The table below gives volume per atom and band gap for 8 crystals of space group Imm2. All values were obtained from PBE calculations carried out in VASP. The volumes calculated with PBE usually exceed the measured ones slightly. The densities are correspondingly slightly too low.

```
crystal     volume per atom (Å³)  band gap (eV)
Ga3Bi2P                   28.692           0.00
Si2Ge3Sn                  24.450           0.22
AlB2P3                    14.421           0.48
TiTaNbC3                  10.913           0.00
Al2CoRh                   12.618           0.00
Na2LiAg2F5                13.466           0.85
AlCuAg                    14.799           0.00
GaIn2P3                   24.459           0.66
```

No systematic connection between the volume per atom and the band gap is apparent in these results.